### The electron affinity, band gap, ionisation energy and surface energy of films that contain titanium

This table brings together 9 films that contain titanium and reports their electron affinity, band gap, ionisation energy and surface energy, which we compute with PBE in Quantum ESPRESSO 7.5.

| crystal | crystal structure | film | electron affinity (eV) | band gap (eV) | ionisation energy (eV) | surface energy (J/m²) |
|---|---|---|---|---|---|---|
| TiC(0001) | P6_3/mmc | 8.6 Å | 4.1 | 0.4 | 4.5 | 1.7 |
| TiSiO4(010) | Cmmm | 9.5 Å | 6.7 | 0.6 | 7.4 | 1.1 |
| HfTiO4(100) | C2/m | 10.2 Å | 3.7 | 2.3 | 6.0 | 0.9 |
| SrCaTi2O6(100) | I-42m | 8.2 Å | 3.6 | 2.4 | 6.1 | 0.9 |
| TiO2(001) | Pnma | 4.5 Å | 4.2 | 2.1 | 6.4 | 0.7 |
| TiSnO4(010) | Cmmm | 10.1 Å | 5.6 | 1.5 | 7.1 | 0.7 |
| ZrTiPb2O6(010) | Amm2 | 12.0 Å | 2.8 | 2.5 | 5.3 | 0.6 |
| TiZnO3(0001) | R-3 | 14.1 Å | 3.2 | 3.2 | 6.4 | 0.5 |
| K2TiF6(10-10) | P-3m1 | 10.1 Å | 2.7 | 4.8 | 7.5 | 0.2 |

At the top of the range in band gap stands K2TiF6(10-10) with 4.8 eV. At the bottom stands TiC(0001) with 0.4 eV. Crystals with a larger electron affinity tend to have a smaller band gap. One exception involves TiSnO4(010) and TiC(0001). Although TiSnO4(010) has the larger electron affinity, with 5.6 eV against 4.1 eV, its band gap of 1.5 eV is larger than that of TiC(0001), 0.4 eV.